### Crystals of space group P-43m: band gaps

This table gives calculated band gaps of 12 crystals of space group P-43m. The calculations were done with revPBE in GPAW 26.7.0. Mean atomic mass follows from the formula alone and is not a result of the calculations.

| crystal | mean atomic mass (u) | band gap (eV) |
|---|---|---|
| Si7C | 26.1 | 0.000 |
| Al3GaP4 | 34.3 | 1.713 |
| Si7Sn | 39.4 | 0.280 |
| Si4Ge3C | 42.8 | 0.000 |
| Si5Ge3 | 44.8 | 0.603 |
| AlGa3P4 | 45.0 | 1.638 |
| GaAl3As4 | 56.3 | 1.036 |
| ZnCd3O4 | 58.3 | 0.000 |
| SiGe7 | 67.1 | 0.000 |
| Cd4SeS3 | 78.1 | 0.941 |
| Al3GaSb4 | 79.7 | 0.443 |
| Cd4Se3S | 89.8 | 0.673 |

Compared crystal by crystal, band gap and mean atomic mass follow no recognizable pattern. Splitting the table by whether the crystals contain gallium gives a mean band gap of 1.208 eV for those 4 and 0.312 eV for the others. revPBE tends to give band gaps below the measured values.